For this entry we calculated the formation energy, lattice parameter a, minimum direct gap and density of 7 crystals of space group P-3m1 that contain nitrogen, using LDA as implemented in CP2K 2026.2.

| crystal | formation energy (eV/atom) | a (Å) | minimum direct gap (eV) | density (g/cm³) |
|---|---|---|---|---|
| BSbN2 | 0.3284 | 2.8404 | 2.2 | 4.86 |
| Sc2InN3 | -1.5818 | 3.1984 | 2.0 | 6.00 |
| AlBN2 | -0.7401 | 2.8302 | 2.0 | 2.31 |
| Sc2GaN3 | -1.7029 | 3.1036 | 1.9 | 5.40 |
| Sc2AlN3 | -2.0999 | 3.0493 | 1.7 | 4.42 |
| Ga2InN3 | -0.1895 | 3.0730 | 1.2 | 7.95 |
| YGa5N6 | -0.5695 | 3.0663 | 0.7 | 7.17 |

The lattice parameter a ranges from 2.8302 Å for AlBN2 up to 3.1984 Å for Sc2InN3. The density and the lattice parameter a mostly rise together here, with a few crystals out of step. Take Ga2InN3 (density 7.95 g/cm³, lattice parameter a 3.0730 Å) and Sc2InN3 (density 6.00 g/cm³, lattice parameter a 3.1984 Å). The first has the higher density, but its lattice parameter a is smaller, which goes against the trend. Each step down the group in Sc2AlN3 3.0493 Å, Sc2GaN3 3.1036 Å, Sc2InN3 3.1984 Å brings a higher value of the lattice parameter a. The 3 crystals that contain scandium have a mean lattice parameter a of 3.1171 Å. The others average 2.9525 Å.